The table below lists density of states near the Fermi level and work function for 14 films with (11-20) faces that contain nitrogen, all calculated with r2SCAN in VASP 6.6.1. For the structures, we relied on a prior relaxation with PBEsol.

```
crystal	crystal structure	film	DOS within 0.2 eV of the Fermi level (states/eV per atom)	work function (eV)
Ba2N(11-20)	R-3m	7.9 Å	0.396	1.85
BaCaN(11-20)	–	7 Å, Ba at the surface	0.404	1.98
Sr2N(11-20)	R-3m	5.7 Å	0.588	2.23
Ca2N(11-20)	R-3m	5.3 Å	0.569	2.36
Hf2CN(11-20)	R-3m	9.7 Å	0.350	3.26
TaWN2(11-20)	P3m1	4.5 Å	0.321	3.35
TiMoN(11-20)	P3m1	7.5 Å	0.577	3.43
HfMoN2(11-20)	P-6m2	4.5 Å	0.549	3.74
TaNbCN(11-20)	R-3m	7.8 Å	0.392	3.78
TaVN2(11-20)	P-6m2	4.3 Å	0.322	4.08
WMoN(11-20)	R3m	5.7 Å	0.645	4.09
CrN(11-20)	P6_3/mmc	4.0 Å	0.713	4.28
TaN(11-20)	WC type	5.9 Å	0.544	4.50
Al2PN(11-20)	R-3m	7.8 Å	0.248	4.71
```

Knowing the work function of a crystal here tells you little about its density of states near the Fermi level. The work function hardly separates TaVN2(11-20) (4.08 eV) from WMoN(11-20) (4.09 eV), while the density of states near the Fermi level does: 0.322 states/eV per atom for TaVN2(11-20), 0.645 states/eV per atom for WMoN(11-20).